Lattice parameter a and maximum zone-centre phonon frequency without LO shift of crystals of space group Pmm2, calculated values

For this sheet I ran SevenNet-l3i5+D3(BJ) calculations in SevenNet on 7 crystals of space group Pmm2. The table gives the resulting lattice parameter a and maximum zone-centre phonon frequency without LO shift. The mean atomic mass is not a result of my calculations. It follows directly from the formula.

| crystal | a (Å) | max. phonon at Γ, no LO shift (cm⁻¹) | mean atomic mass (u) |
|---|---|---|---|
| ZnCdTeSe | 4.2498 | 193.6 | 96.1 |
| GaInSbP | 4.1624 | 330.3 | 84.3 |
| GaInAsP | 4.0644 | 334.0 | 72.6 |
| Ba2SrTi3O9 | 3.9652 | 735.6 | 43.3 |
| ZrSnPb2O6 | 4.1636 | 739.9 | 72.0 |
| NaZr2AlO6 | 3.5231 | 757.9 | 32.8 |
| Mg2HfTiO6 | 3.8241 | 816.9 | 37.1 |

The maximum zone-centre phonon frequency without LO shift is highest for Mg2HfTiO6, with 816.9 cm⁻¹, and lowest for ZnCdTeSe, with 193.6 cm⁻¹. Crystals with a higher maximum zone-centre phonon frequency without LO shift mostly have a lower mean atomic mass. Not every pair follows this. For ZrSnPb2O6 the maximum zone-centre phonon frequency without LO shift is 739.9 cm⁻¹ and for Ba2SrTi3O9 it is 735.6 cm⁻¹, so ZrSnPb2O6 has the higher maximum zone-centre phonon frequency without LO shift, yet the mean atomic mass of ZrSnPb2O6, 72.0 u, is higher than that of Ba2SrTi3O9, 43.3 u.